**Crystals of space group P6_3/mmc compared by mean nearest-neighbour distance and formation energy**

For 14 crystals of space group P6_3/mmc, mean nearest-neighbour distance and formation energy were computed using revTPSS in VASP 6.6.1, and the results are collected below.

| crystal | mean nearest-neighbour distance (Å) | formation energy (eV/atom) |
|---|---|---|
| Mg2Sn | 2.970 | −0.1739 |
| Ga2Sn | 2.883 | −0.0209 |
| Ti2Sn | 2.736 | −0.4504 |
| Mn2Sn | 2.609 | 0.0445 |
| Ni2Sn | 2.493 | −0.2319 |
| TaMn2 | 2.476 | −0.2297 |
| Cr3Pt | 2.460 | 0.0455 |
| Nb2AlC | 2.347 | −0.6239 |
| Ni2Ge | 2.346 | −0.3803 |
| Ni2Si | 2.304 | −0.6015 |
| GaMo2C | 2.268 | −0.2130 |
| HfC | 2.208 | −0.7833 |
| ScN | 2.156 | −1.8409 |
| TiC | 2.081 | −0.6826 |

The formation energy ranges from −1.8409 eV/atom for ScN to 0.0455 eV/atom for Cr3Pt. Sorting by formation energy puts the crystals roughly, but not strictly, in order of rising mean nearest-neighbour distance. Cr3Pt and Ti2Sn go against this: Cr3Pt has the higher formation energy (0.0455 eV/atom against −0.4504 eV/atom), yet its mean nearest-neighbour distance is smaller, 2.460 Å against 2.736 Å.